# Elastic constant C44, minimum direct gap and Young's modulus across a set of crystals of three elements

The workflow computed elastic constant C44, minimum direct gap and Young's modulus for 7 crystals of three elements. It used vdW-DF-cx as the method and SIESTA as the program. The results are collected in the following table.

```
crystal                     C44 (GPa)  minimum direct gap (eV)  Young's modulus (GPa)
InB3N4 (P-43m)                 164.21                      3.4                    380
HfSnC2 (P-4m2)                  50.46                      0.8                    126
ScPdAs (half-Heusler)           55.15                      0.7                    105
AlGa2As3 (I-4m2)                50.84                      0.7                    100
AlGa2Sb3 (I-4m2)                36.81                      0.3                     74
NaLi2As (Heusler)               23.89                      1.5                     55
CsSnCl3 (cubic perovskite)       6.06                      0.9                     30
```

Of all crystals in the table, InB3N4 has the largest minimum direct gap, with 3.4 eV. AlGa2Sb3 has the smallest, with 0.3 eV. No clear tendency links the Young's modulus to the minimum direct gap in these data.